The table lists density, band gap and mean nearest-neighbour distance for 8 crystals of three elements. All values were calculated with PBE+D3(BJ) in VASP.

| crystal | density (g/cm³) | band gap (eV) | mean nearest-neighbour distance (Å) |
|---|---|---|---|
| In2Ge2O7 (C2/m) | 5.48 | 1.797 | 1.85 |
| Hf3Se2S4 (Cm) | 6.75 | 0.641 | 2.56 |
| InCuCl4 (R-3m) | 3.91 | 0.497 | 2.25 |
| In8Se7S (P3m1) | 5.39 | 0.316 | 2.65 |
| MnBi2Te4 (R-3m) | 7.65 | 0.300 | 2.97 |
| LaYTe6 (Amm2) | 6.86 | 0.000 | 3.13 |
| In4Cu3Sn (P4mm) | 8.24 | 0.000 | 2.83 |
| Hg2PCl (R3m) | 6.82 | 0.000 | 2.55 |

Crystals with a larger band gap mostly have a lower density. The trend does not hold for In2Ge2O7 and InCuCl4. Although the band gap of In2Ge2O7 is larger (1.797 eV versus 0.497 eV), its density is higher (5.48 g/cm³ versus 3.91 g/cm³).